**Crystals of the WC type that contain cobalt, computed mean nearest-neighbour distance and lattice parameter c**

For 13 crystals of the WC type that contain cobalt, mean nearest-neighbour distance and lattice parameter c were calculated with MACE-MPA-0, using MACE. The results are tabulated below. Mean atomic mass is not a calculated result. It follows from the formula.

| crystal | mean atomic mass (u) | mean nearest-neighbour distance (Å) | c (Å) |
|---|---|---|---|
| MnCo | 57 | 2.45 | 3.987 |
| AlCo | 43 | 2.46 | 3.783 |
| CoCu | 61 | 2.50 | 4.227 |
| FeCo | 57 | 2.53 | 4.105 |
| TiCo | 53 | 2.56 | 3.961 |
| ZnCo | 62 | 2.59 | 4.216 |
| CoRh | 81 | 2.60 | 4.192 |
| CoW | 121 | 2.62 | 4.212 |
| CoPd | 83 | 2.64 | 4.256 |
| TaCo | 120 | 2.64 | 4.131 |
| CoPt | 127 | 2.65 | 4.278 |
| MgCo | 42 | 2.68 | 4.296 |
| CoAg | 83 | 2.72 | 4.598 |

At the top of the lattice parameter c range is CoAg with 4.598 Å. At the bottom is AlCo with 3.783 Å. In most pairs of crystals, the one with the larger lattice parameter c also has the larger mean nearest-neighbour distance. Compare CoCu and TaCo: lattice parameter c is 4.227 Å and 4.131 Å, mean nearest-neighbour distance is 2.50 Å and 2.64 Å. So CoCu has the larger lattice parameter c but the smaller mean nearest-neighbour distance.